# The transverse speed of sound and elastic constant C44 of crystals of two elements

We look at the transverse speed of sound and elastic constant C44 of 10 crystals of two elements. The numbers are calculated, not measured. The method is PET-MAD-S 1.6, and the program is UPET.

```
crystal    structure  transverse speed of sound (km/s)  C44 (GPa)
Au2S           Pn-3m                             0.754       8.08
ZrIn3     Cu3Au type                             1.243      28.02
CaCd       CsCl type                             2.095      30.71
Al3S4          Fd-3m                             3.596      45.60
Cu3Ge     Cu3Au type                             2.109      50.67
YAl3      Cu3Au type                             4.018      64.91
CdPt3     Cu3Au type                             1.693      68.60
BeSe     zinc blende                             3.630      70.79
Cu3Pt     Cu3Au type                             2.391     100.92
TiO2          rutile                             5.268     122.19
```

The elastic constant C44 and the transverse speed of sound tend to go together. A higher elastic constant C44 mostly comes with a higher transverse speed of sound. An exception appears with CdPt3 and Al3S4. Of the two, CdPt3 has the higher elastic constant C44: 68.60 GPa versus 45.60 GPa. Its transverse speed of sound, however, is lower: 1.693 km/s versus 3.596 km/s. TiO2 has the highest transverse speed of sound here, 5.268 km/s. Au2S has the lowest, 0.754 km/s.